# Computed band gap on the k-point mesh and maximum atomic spin moment for crystals of three elements

The table below collects the band gap on the k-point mesh and maximum atomic spin moment for 10 crystals of three elements, computed with r2SCAN in VASP. Just so it's clear where the structures come from, they had been relaxed with PBE+U beforehand, not with the method used for these values. Zero stands for any gap under 0.1 eV.

```
crystal	gap on the k-point mesh (eV)	max. spin moment of an atom (μB)
BaFe2O4 (Cm)	2.4	3.88
GeNi2O4 (spinel)	2.3	1.68
MnAg5F8 (P-1)	1.0	3.78
Co3PO7 (R3m)	0.7	2.91
Mg2V3O8 (P31c)	0.6	1.01
TiMn2O5 (Cmcm)	0.0	3.78
Sr2Mn6O13 (C2/m)	0.0	3.27
Fe6OF11 (Amm2)	0.0	4.02
MnAg3F6 (R-3)	0.0	4.05
LaNiO3 (R-3c)	0.0	1.03
```

Sorting these crystals by band gap on the k-point mesh tells us nothing clear about their maximum atomic spin moment. Nothing in the table has a maximum atomic spin moment above that of MnAg3F6, 4.05 μB, or below that of Mg2V3O8, 1.01 μB.